## Computed Young's modulus, formation energy and volume per atom for crystals of space group Imm2

In this table, 13 crystals of space group Imm2 appear with their Young's modulus, formation energy and volume per atom. None of the numbers were measured. All were calculated with PBEsol in the unnamed code.

| crystal | Young's modulus (GPa) | formation energy (eV/atom) | volume per atom (Å³) |
|---|---|---|---|
| TaVN2 | 615 | −1.329 | 9.58 |
| ZrNb2CN2 | 430 | −1.227 | 11.15 |
| Zr3Mn3Ir3Si2Ge | 222 | −0.527 | 14.23 |
| CuSi2P3 | 143 | −0.234 | 17.68 |
| NaLi2Lu3Rh3Sb3 | 139 | −0.739 | 17.54 |
| AuSi2P3 | 120 | −0.165 | 18.91 |
| Si2Ge3Sn | 116 | 0.043 | 23.38 |
| AgSi2P3 | 108 | −0.133 | 19.09 |
| Ga2In3As5 | 81 | −0.230 | 25.87 |
| Cu2GeSe2S | 77 | −0.260 | 20.06 |
| HfAu7Pt | 71 | −0.219 | 17.11 |
| In5Sb3As2 | 58 | −0.111 | 31.92 |
| AlGa4Bi5 | 52 | 0.067 | 31.80 |

At the top end of the Young's modulus range stands TaVN2 with 615 GPa. The bottom end is AlGa4Bi5 with 52 GPa. On the whole, volume per atom and Young's modulus move in opposite directions: where the volume per atom is larger, the Young's modulus tends to be lower. For Si2Ge3Sn and HfAu7Pt the tendency is reversed: volume per atom 23.38 Å³ against 17.11 Å³, Young's modulus 116 GPa against 71 GPa, so Si2Ge3Sn has the larger volume per atom but the higher Young's modulus. Along CuSi2P3 143 GPa, AgSi2P3 108 GPa, AuSi2P3 120 GPa, where one element moves down its group of the periodic table, the Young's modulus follows no single direction.